## A table of mean nearest-neighbour distance and lattice parameter c for crystals of space group I4mm

I ran LDA+U calculations in VASP 6.6.1 for 6 crystals of space group I4mm, and the table below gives the mean nearest-neighbour distance and lattice parameter c that came out of them. Unlike the other columns, the mean atomic mass was not calculated but simply taken from the formula.

| crystal | mean nearest-neighbour distance (Å) | mean atomic mass (u) | c (Å) |
|---|---|---|---|
| SrCeAlO4 | 2.055 | 45.5 | 12.3410 |
| SrLaAlO4 | 2.060 | 45.4 | 12.3262 |
| HfWO5 | 1.860 | 63.2 | 9.6107 |
| WSnO5 | 1.853 | 54.6 | 9.2818 |
| TiWO5 | 1.845 | 44.5 | 9.2091 |
| WSiO5 | 1.708 | 41.7 | 8.5129 |

No crystal in the table has a mean nearest-neighbour distance above that of SrLaAlO4, which is 2.060 Å, or below that of WSiO5, which is 1.708 Å. The mean nearest-neighbour distance follows the lattice parameter c fairly well, in the sense that crystals whose lattice parameter c is larger mostly have a larger mean nearest-neighbour distance too. SrCeAlO4 and SrLaAlO4 go against the trend. With a lattice parameter c of 12.3410 Å, SrCeAlO4 lies above SrLaAlO4 at 12.3262 Å, while its mean nearest-neighbour distance is smaller, at 2.055 Å against 2.060 Å.